For 7 crystals of four elements I calculated the maximum atomic spin moments with PW91, running the calculations in PySCF 2.15.1. The results are in the table that follows. The geometries were fixed in advance by a relaxation with PBE, and these calculations used them as they were. I did not calculate the mean atomic mass. It comes directly from the chemical formula.

\begin{tabular}{lrr}
\hline
crystal & max. spin moment of an atom (μB) & mean atomic mass (u) \\
\hline
Cs2RhI3Cl3 (R3m) & 0.41 & 95.09 \\
Cs2IrI3Cl3 (R3m) & 0.58 & 105.01 \\
Mn2Al2GaGe (P4mm) & 2.27 & 51.03 \\
Mn2Al2GaPb (P4mm) & 2.49 & 73.46 \\
K2ReBr3Cl3 (R3m) & 2.51 & 67.83 \\
LaGdTeO2 (P3m1) & 7.02 & 91.15 \\
EuSnSbN (P3m1) & 7.25 & 101.61 \\
\hline
\end{tabular}

Of all the crystals here, EuSnSbN has the largest maximum atomic spin moment (7.25 μB), while Cs2RhI3Cl3 has the smallest (0.41 μB). As far as this table goes, the maximum atomic spin moment does not follow the mean atomic mass in any recognisable way. The 3 crystals that contain chlorine have a mean maximum atomic spin moment of 1.17 μB, the others one of 4.76 μB.